For 6 crystals of space group P-31m, the densities of states near the Fermi level given below were obtained from WC calculations carried out in FLEUR MaX-R8.1. The calculations were performed on structures relaxed beforehand with PBEsol. The mean atomic mass listed in the table is obtained from the formula and does not depend on the calculations.

```
crystal,DOS within 0.2 eV of the Fermi level (states/eV per atom),mean atomic mass (u)
CrAs2O6,0.36,33.1
Fe2N,1.05,41.9
Ti6O,0.75,43.3
Sn6O,0.54,104.0
Ni2Ir7,1.23,162.5
Pd2Ir7,1.17,173.2
```

Ni2Ir7 and CrAs2O6 mark the two ends of the density of states near the Fermi level range, at 1.23 states/eV per atom and 0.36 states/eV per atom respectively. Mean atomic mass and density of states near the Fermi level are positively correlated in this set: crystals whose mean atomic mass is higher mostly have a higher density of states near the Fermi level. Sn6O and Fe2N run counter to this tendency. With 104.0 u, Sn6O has a higher mean atomic mass than Fe2N with 41.9 u, but a lower density of states near the Fermi level: 0.54 states/eV per atom compared with 1.05 states/eV per atom. Separating the 3 crystals that contain oxygen from the others gives mean densities of states near the Fermi level of 0.55 states/eV per atom and 1.15 states/eV per atom, respectively.